I ran MACE-MPA-0 calculations in MACE for 12 crystals that contain tin, and the table gives the resulting minimum optical phonon frequency and volume per atom. Unlike the other columns, the mean atomic mass came from the formula alone.

```
crystal	structure	mean atomic mass (u)	min. optical phonon at Γ (cm⁻¹)	volume per atom (Å³)
Sn2As2O7	P2_1/c	45.4	-104.26	17.720
GeSnO3	Amm2	47.9	-238.79	13.905
GeSnS2O2	Cmmm	47.9	-55.62	16.275
BaSrHfSnO6	Pmmm	61.8	-56.13	14.365
V3Sn	Pm-3n	67.9	24.63	15.286
SrAlSn	P6_3/mmc	77.8	40.33	28.709
Ge4SnSe5	I4/mmm	80.4	-60.58	23.729
In3Ni3Sn2	Pmm2	94.7	-72.38	20.814
GeSn	wurtzite	95.7	48.47	28.648
NiAg2Sn	F-43m	98.3	92.41	17.078
CuAgSn2	Pmm2	102.2	31.18	21.777
LiAu2Sn2Pb	R3m	140.9	30.87	25.026
```

The lowest minimum optical phonon frequency belonged to GeSnO3 (−238.79 cm⁻¹) and the highest minimum optical phonon frequency to NiAg2Sn (92.41 cm⁻¹). Crystals with a higher minimum optical phonon frequency mostly had a higher mean atomic mass as well. One exception was GeSnS2O2: its minimum optical phonon frequency was higher than that of In3Ni3Sn2 (−55.62 cm⁻¹ against −72.38 cm⁻¹), yet its mean atomic mass was lower (47.9 u against 94.7 u). CuAgSn2 and LiAu2Sn2Pb had nearly the same minimum optical phonon frequency (31.18 cm⁻¹ and 30.87 cm⁻¹) but clearly different mean atomic mass: 102.2 u against 140.9 u. Where the phonon table showed a negative frequency, this was the usual way of writing an imaginary frequency, and it showed that the structure was not stable in this form.